# C-axis Drude plasma energy, formation energy, lattice parameter a and product of resistivity and mean free path for crystals of space group P6_3/mmc, as calculated

The following table holds 6 crystals of space group P6_3/mmc. For each of them the c-axis Drude plasma energy, formation energy, lattice parameter a and product of resistivity and mean free path were calculated with PBE+D3(BJ), and the program used was VASP.

\begin{tabular}{lrrrr}
\hline
crystal & c-axis Drude plasma energy (eV) & formation energy (eV/atom) & a (Å) & resistivity × mean free path (×10⁻¹⁶ Ω m²) \\
\hline
TaS2 & 1.478 & -1.164 & 3.301 & 15.395 \\
VSe2 & 1.698 & -0.692 & 3.294 & 43.682 \\
NbTe2 & 1.924 & -0.447 & 3.637 & 17.931 \\
TaTe2 & 1.954 & -0.324 & 3.644 & 18.471 \\
VS2 & 2.339 & -0.989 & 3.136 & 20.358 \\
NbS2 & 2.671 & -1.175 & 3.303 & 13.584 \\
\hline
\end{tabular}

Of all the crystals in the table, NbS2 has the highest c-axis Drude plasma energy, 2.671 eV, and TaS2 the lowest, 1.478 eV. If we sort the crystals by formation energy, their c-axis Drude plasma energy follows no clear pattern.

TaS2 and NbS2 have nearly the same formation energy, -1.164 eV/atom and -1.175 eV/atom, but clearly different c-axis Drude plasma energies: 1.478 eV and 2.671 eV. Consider the series VS2 2.339 eV, NbS2 2.671 eV, TaS2 1.478 eV. One element moves down its group, yet the c-axis Drude plasma energy does not change in a single direction.